The table lists 11 crystals that contain arsenic with their band gaps. We calculated these values with DD-r2SCANH, using VASP 6.6.1. The geometries come from an earlier relaxation with r2SCAN. The mean atomic mass column requires no calculation. The formula alone determines it.

| crystal | structure | band gap (eV) | mean atomic mass (u) |
|---|---|---|---|
| NaBeAs | P6_3/mmc | 2.263 | 35.6 |
| CaMg2AsP | P3m1 | 2.283 | 38.9 |
| BAs | zinc blende | 1.871 | 42.9 |
| Ca4As2O | I4/mmm | 2.187 | 46.6 |
| LiZnAs | half-Heusler | 1.611 | 49.1 |
| AlGa4As2P3 | R3m | 2.130 | 54.9 |
| BaMg2AsP | P3m1 | 1.922 | 58.4 |
| Al2InAs3 | I-4m2 | 1.987 | 65.6 |
| Ca4BiAsO | Cmcm | 1.886 | 65.7 |
| AlGaInAs3 | Imm2 | 1.396 | 72.7 |
| AlIn4As2P3 | R3m | 1.304 | 72.9 |

A higher mean atomic mass usually goes with a smaller band gap in this set. The trend does not hold for AlGa4As2P3 and BAs. AlGa4As2P3 has a mean atomic mass of 54.9 u, which is higher than the 42.9 u of BAs. Its band gap of 2.130 eV is still larger than the 1.871 eV of BAs. Al2InAs3 and LiZnAs form one more exception. The higher mean atomic mass belongs to Al2InAs3 (65.6 u, compared with 49.1 u for LiZnAs). The band gap of Al2InAs3, at 1.987 eV, is larger than the 1.611 eV found for LiZnAs. The band gap spans from 1.304 eV for AlIn4As2P3 to 2.283 eV for CaMg2AsP.